# Crystals of space group P4/mmm that contain nitrogen: calculated elastic constant C33, elastic constant C44 and Poisson's ratio

The following table gathers calculated values of the elastic constant C33, elastic constant C44 and Poisson's ratio for 6 crystals of space group P4/mmm that contain nitrogen. All of them come from SevenNet-0 calculations carried out in SevenNet.

```
crystal  C33 (GPa)  C44 (GPa)  Poisson's ratio
ZrTiN2       550.5      75.58           0.3137
Zr2TeN       370.6      40.26           0.3154
HfTiN2       584.8      69.96           0.3215
ZrHfN2       476.2      73.30           0.3372
Zr2SN        335.0      31.44           0.3765
Zr2SeN       332.1      28.84           0.3804
```

There is a general tendency for the Poisson's ratio to be lower where the elastic constant C44 is higher. Compare ZrHfN2 with Zr2TeN. Although ZrHfN2 has the higher elastic constant C44 (73.30 GPa versus 40.26 GPa), its Poisson's ratio of 0.3372 is higher than that of Zr2TeN, which is 0.3154.

No simple group trend appears in Zr2SN 0.3765, Zr2SeN 0.3804, Zr2TeN 0.3154: as one element moves down its group, the Poisson's ratio does not change monotonically. In this set, no crystal exceeds Zr2SeN in Poisson's ratio (0.3804), and none falls below ZrTiN2 (0.3137).